**Change in volume per atom, distance to the site's neighbours and density of states near the Fermi level, computed for point defects in crystals that contain germanium**

This table covers 9 point defects in crystals that contain germanium. Their change in volume per atom, distance to the site's neighbours and density of states near the Fermi level were calculated with GFN1-xTB using tblite.

```
crystal    crystal structure                                                                defect  change in volume (%)  mean distance to neighbours (Å)  DOS within 0.4 eV of the Fermi level (states/eV per atom)
Ge6SnC                  P3m1                                            Sb-doped, cell of 32 atoms                  −0.4                           2.4493                                                       0.17
SiGe5C2                P-42m                                            In-doped, cell of 32 atoms                   0.5                           2.6113                                                       0.20
Si4Ge3Sn                P3m1                                             P-doped, cell of 32 atoms                  −1.3                           2.4722                                                       0.18
Ge15Sn                    Cm                                             B-doped, cell of 32 atoms                  −3.2                           2.2271                                                       0.11
Si5GeSnC5               P3m1                                            Ga-doped, cell of 36 atoms                   0.8                           2.1599                                                       0.04
Ge3C2                     Cm                                                                 25% B                   2.2                           1.8804                                                       0.07
Ge                     Pm-3m                                            Bi-doped, cell of 32 atoms                   1.6                           2.8223                                                       0.49
Si7Ge                   R-3m  As-doped, +0.8% biaxial strain in the (0001) plane, cell of 32 atoms                   0.4                           2.6507                                                       0.70
Ge3C                   P-3m1                                            As-doped, cell of 32 atoms                   0.3                           2.4376                                                       0.13
```

A larger distance to the site's neighbours goes, on the whole, with a higher density of states near the Fermi level. Compared with Ge3C2 with 25% B, Ga-doped Si5GeSnC5 has a larger distance to the site's neighbours, 2.1599 Å against 1.8804 Å. Even so, its density of states near the Fermi level of 0.04 states/eV per atom is lower than that of Ge3C2 with 25% B, 0.07 states/eV per atom. Of the crystals listed, As-doped Si7Ge has the highest density of states near the Fermi level, 0.70 states/eV per atom, and Ga-doped Si5GeSnC5 the lowest, 0.04 states/eV per atom.